We begin with a table of 12 crystals of space group Pmm2. It shows the bulk modulus, Poisson's ratio and Young's modulus of each crystal, calculated in UPET with PET-OMat-S.

```
crystal,bulk modulus (GPa),Poisson's ratio,Young's modulus (GPa)
CaMgAsBr,23.39,0.3710,17.97
PtIrSi2,190.74,0.3625,157.41
NiCu5Sn2,114.61,0.3439,107.38
Mg2Hg2Te3S,36.30,0.3315,36.71
Co2NiCu,189.45,0.3249,199.05
In3Cu4Sn,67.60,0.3236,71.55
CoIrSiGe,182.95,0.3235,193.70
Zn2Cd2Te3Se,40.40,0.3070,46.79
FeCo2Ni,175.10,0.2994,210.70
MnFe2Ni6Pd3,164.36,0.2940,203.10
Zr2HfVN4,233.83,0.2823,305.49
Al4NiRhRu2,184.06,0.2546,270.97
```

Among these crystals, the Poisson's ratio is highest for CaMgAsBr and lowest for Al4NiRhRu2, with values of 0.3710 and 0.2546 respectively. The table suggests an inverse connection between Poisson's ratio and Young's modulus. Crystals with a higher Poisson's ratio usually show a lower Young's modulus. Not every crystal fits this picture. For PtIrSi2 the Poisson's ratio is 0.3625, which is higher than the 0.3070 of Zn2Cd2Te3Se, but for Zn2Cd2Te3Se the Young's modulus is 46.79 GPa, and that of PtIrSi2, 157.41 GPa, is higher. These results do not settle whether each crystal can be made in practice. Some of the crystals considered here exist only on paper.